This table holds calculated band gap and formation energy for 10 crystals of space group R-3m that contain oxygen. The calculations used PBE and were run in GPAW 26.7.0. The mean atomic mass needs no calculation. It is fixed by the formula.

```json
[
  {"crystal": "YOF", "band gap (eV)": 5.02, "mean atomic mass (u)": 41.30, "formation energy (eV/atom)": -3.887},
  {"crystal": "BaNb2P2O11", "band gap (eV)": 2.06, "mean atomic mass (u)": 35.07, "formation energy (eV/atom)": -2.611},
  {"crystal": "Zr4BiSb3O14", "band gap (eV)": 2.12, "mean atomic mass (u)": 52.87, "formation energy (eV/atom)": -2.280},
  {"crystal": "K2Al2SO3", "band gap (eV)": 2.88, "mean atomic mass (u)": 26.53, "formation energy (eV/atom)": -2.145},
  {"crystal": "MgZnO2", "band gap (eV)": 2.43, "mean atomic mass (u)": 30.42, "formation energy (eV/atom)": -1.983},
  {"crystal": "InOF", "band gap (eV)": 1.30, "mean atomic mass (u)": 49.94, "formation energy (eV/atom)": -1.898},
  {"crystal": "Sn4Bi3SbO14", "band gap (eV)": 2.24, "mean atomic mass (u)": 65.80, "formation energy (eV/atom)": -1.430},
  {"crystal": "Na2Sn2O3", "band gap (eV)": 1.54, "mean atomic mass (u)": 47.34, "formation energy (eV/atom)": -1.347},
  {"crystal": "NaCoO2", "band gap (eV)": 0.90, "mean atomic mass (u)": 28.48, "formation energy (eV/atom)": -1.292},
  {"crystal": "Nb2BO", "band gap (eV)": 0.00, "mean atomic mass (u)": 53.16, "formation energy (eV/atom)": -1.173}
]
```

The band gap and the formation energy tend to move in opposite directions in this table. An exception: MgZnO2 has a larger band gap than BaNb2P2O11 (2.43 eV against 2.06 eV), yet its formation energy of -1.983 eV/atom is higher than the -2.611 eV/atom of BaNb2P2O11. YOF has the largest band gap in the table, at 5.02 eV. Nb2BO has the smallest, at 0.00 eV. Some of these crystals exist only on paper. Calculations like these cannot show whether all of them can be made.